Formation energy and mean nearest-neighbour distance across crystals that contain nitrogen

The table lists the formation energy and mean nearest-neighbour distance of 17 crystals that contain nitrogen, calculated with PET-OMat-S in UPET. We obtain the mean atomic mass from the formula, not from the calculations.

| crystal | formation energy (eV/atom) | mean nearest-neighbour distance (Å) | mean atomic mass (u) |
|---|---|---|---|
| Cu4BN2Cl (P4/mmm) | 0.1170 | 1.8836 | 41 |
| GaIn3As3N (R3m) | 0.0669 | 2.4652 | 82 |
| HfCdSbN (P3m1) | −0.0117 | 2.2743 | 107 |
| ScIn3B2N6 (Cm) | −0.1947 | 1.7793 | 41 |
| GaAlN2 (P2/m) | −0.2402 | 1.7564 | 31 |
| WMo3N2 (C2/m) | −0.2434 | 2.1108 | 83 |
| CrFeN2 (P3m1) | −0.2583 | 1.8585 | 34 |
| Mo2N (P6_3/mmc) | −0.3406 | 2.1693 | 69 |
| InAlN2 (C2) | −0.4918 | 1.9576 | 42 |
| HfMoCN (P3m1) | −0.6908 | 2.1946 | 75 |
| Hf3W3Mo2N8 (Pm) | −0.8733 | 2.2042 | 87 |
| Nb4VN5 (I4/mmm) | −0.9493 | 2.1533 | 49 |
| ScGaN2 (P-6m2) | −0.9901 | 2.0604 | 36 |
| Gd3InN (Pm-3m) | −0.9915 | 2.6468 | 120 |
| Al5B2N7 (R3m) | −1.1336 | 1.7543 | 18 |
| Zr2NbN3 (Cmmm) | −1.5278 | 2.2420 | 53 |
| YN (P6_3/mmc) | −1.6949 | 2.3243 | 51 |

- Al5B2N7 shows the smallest mean nearest-neighbour distance, 1.7543 Å, and Gd3InN the largest, 2.6468 Å.
- In most pairs of crystals, the one with the higher mean atomic mass also has the larger mean nearest-neighbour distance.
- WMo3N2 and YN go against this tendency: WMo3N2 has the higher mean atomic mass (83 u against 51 u), yet its mean nearest-neighbour distance is smaller (2.1108 Å against 2.3243 Å).